# Crystals of space group I-43m: calculated band gaps

This table gives the band gaps of 9 crystals of space group I-43m, as obtained from HSE06@PBE calculations carried out in GPAW 26.7.0. We did not relax the structures again. They had already been relaxed with r2SCAN. The mean atomic mass in the table is not a result of the calculations. It follows directly from the chemical formula.

```
crystal   band gap (eV)  mean atomic mass (u)
TaTl3Se4           2.83                 138.7
TaTl3S4            3.18                 115.3
TaTl3O4            3.35                 107.3
Na3SbSe4           2.00                  63.3
Na3TaS4            3.28                  47.3
Na3SbS4            3.06                  39.9
Na3NbS4            2.94                  36.3
Na3AsS4            2.70                  34.0
Na3SbO4            3.97                  31.8
```

In this table, the band gap and the mean atomic mass show no clear relation to each other. Among the crystals in the table, Na3SbO4 has the largest band gap (3.97 eV) and Na3SbSe4 has the smallest band gap (2.00 eV). Consider Na3SbO4 3.97 eV, Na3SbS4 3.06 eV, Na3SbSe4 2.00 eV. Here one element is exchanged for the one below it in the same group, and each exchange lowers the band gap.